### Computed volume per atom and formation energy for a set of crystals of space group Cmcm

The table below lists the volume per atom and formation energy of 10 crystals of space group Cmcm, as calculated with PBE in VASP.

| crystal | volume per atom (Å³) | formation energy (eV/atom) |
|---|---|---|
| CoMo3B3 | 10.29 | -0.510 |
| NbPO4 | 11.34 | -2.192 |
| DyAl4Ni | 17.25 | -0.552 |
| Ba2MgNi4Ge4 | 19.24 | -0.484 |
| Sm2NiSi4 | 19.68 | -0.505 |
| Y5InFe5 | 20.60 | -0.063 |
| CaGe | 25.13 | -0.664 |
| RbKNiAs2 | 28.98 | -0.405 |
| RbAu2Br3 | 34.43 | -0.643 |
| RbCaYTe3 | 40.48 | -1.315 |

No clear connection between the volume per atom and the formation energy can be seen in these results. Looking at the formation energy column, Y5InFe5 stands at the top with -0.063 eV/atom, whereas NbPO4, at -2.192 eV/atom, has the lowest formation energy of the table.

The calculations say nothing about whether each of these crystals can be made, and a number of them exist only on paper.